For each of 11 crystals of three elements, the workflow calculated the Young's modulus, minimum optical phonon frequency, transverse speed of sound and volume per atom with Stillinger-Weber, using LAMMPS. The results are collected in the following table.

```
crystal           Young's modulus (GPa)  min. optical phonon at Γ (cm⁻¹)  transverse speed of sound (km/s)  volume per atom (Å³)
Cd7Se3S4 (R3m)                     90.7                            33.91                              2.64                26.027
Cd6TeSe5 (Cm)                      72.3                            55.47                              2.22                28.660
Zn3HgS4 (P3m1)                     68.7                            45.34                              2.21                21.057
Cd4HgSe5 (Imm2)                    72.3                            52.39                              2.13                27.773
CdHg2S3 (Imm2)                     76.6                            70.37                              2.09                25.030
CdHg4S5 (Imm2)                     71.8                            50.07                              1.95                25.071
Zn2CdTe3 (Cm)                      57.2                            54.22                              1.94                30.123
Zn2HgTe3 (Imm2)                    47.5                            54.13                              1.64                30.055
Hg4Se3S (P-4m2)                    53.5                            43.92                              1.57                27.351
CdHg4Te5 (I-4m2)                   41.3                            30.51                              1.42                33.755
Hg4Te3Se (P-4m2)                   41.0                            36.53                              1.37                32.251
```

Of the crystals in the table, CdHg4Te5 has the largest volume per atom, at 33.755 Å³, and Zn3HgS4 the smallest volume per atom, at 21.057 Å³. In general, a larger volume per atom goes along with a lower Young's modulus in these crystals, with some exceptions. Not every pair fits the tendency. The volume per atom of Cd7Se3S4 (26.027 Å³) is larger than that of Zn3HgS4 (21.057 Å³), but the Young's modulus of Cd7Se3S4, 90.7 GPa, is higher than the 68.7 GPa found for Zn3HgS4.